### Calculated band gap, mean nearest-neighbour distance and effective electron mass for crystals that contain oxygen

The following 14 crystals that contain oxygen were calculated with PBE in CP2K 2026.2. The table gives their band gap, mean nearest-neighbour distance and effective electron mass.

```
crystal     structure  band gap (eV)  mean nearest-neighbour distance (Å)  electron mass (mₑ)
La2ScTaO7        Cmmm          2.719                               2.1431                2.04
TaAsO4           Pnna          2.718                               1.8753                0.92
PbSO4          Pmn2_1          3.966                               1.6714                0.80
Zr3GeO8          Amm2          2.395                               1.9751                0.76
NbPb2BiO6        Amm2          1.863                               2.0784                0.64
ZnSnO2           P3m1          0.553                               2.1141                0.63
CaZrAl2O6      P4/mmm          1.769                               1.9866                0.60
LuYSi2O7           C2          4.780                               1.7506                0.50
KLiO           I4/mmm          1.571                               2.1123                0.50
WMoO6            Amm2          1.386                               1.7894                0.46
LuGaAg2O4          P1          1.059                               2.0848                0.36
Si3GeP4SeO         P1          0.907                               2.0966                0.35
SiSn3O8            P2          0.992                               1.9236                0.17
SiSn3O8           R-3          0.631                               1.9299                0.12
```

Ranked by effective electron mass, the crystals largely follow the same ranking in band gap, but the match is not exact. The tendency does not hold for Zr3GeO8 and LuYSi2O7. Although Zr3GeO8 has a larger effective electron mass (0.76 mₑ against 0.50 mₑ), its band gap is smaller (2.395 eV against 4.780 eV). The largest and smallest values of band gap are found for LuYSi2O7 (4.780 eV) and ZnSnO2 (0.553 eV) respectively.